# Computed values for crystals with the Heusler structure: longitudinal speed of sound, formation energy, transverse speed of sound and Poisson's ratio

The following table contains the longitudinal speed of sound, formation energy, transverse speed of sound and Poisson's ratio of 10 crystals with the Heusler structure. None of the values are measured. They were obtained from calculations with PET-OMat-S in UPET 0.3.1.

| crystal | longitudinal speed of sound (km/s) | formation energy (eV/atom) | transverse speed of sound (km/s) | Poisson's ratio |
|---|---|---|---|---|
| MnAlFe2 | 7.48 | -0.205 | 4.193 | 0.2706 |
| MnGaCo2 | 6.18 | -0.251 | 3.406 | 0.2817 |
| Al2CuRh | 5.68 | -0.624 | 2.739 | 0.3487 |
| AlFe2Sn | 5.63 | -0.010 | 3.119 | 0.2789 |
| LiAl2Ir | 5.32 | -0.743 | 2.819 | 0.3047 |
| MnCo2Sb | 5.18 | -0.092 | 2.749 | 0.3039 |
| Fe2CoRh | 5.14 | 0.000 | 2.338 | 0.3696 |
| NaLi2As | 4.85 | -0.596 | 2.937 | 0.2098 |
| Mn2CrSn | 3.47 | 0.186 | 2.332 | 0.0888 |
| KNa2Bi | 2.70 | -0.375 | 1.560 | 0.2503 |

Among the crystals in the table, Mn2CrSn has the highest formation energy, at 0.186 eV/atom, and LiAl2Ir the lowest, at -0.743 eV/atom. For the crystals listed, the formation energy and the Poisson's ratio appear to vary independently of each other. The 4 crystals that contain manganese have a mean formation energy of -0.090 eV/atom, compared with -0.391 eV/atom for the others.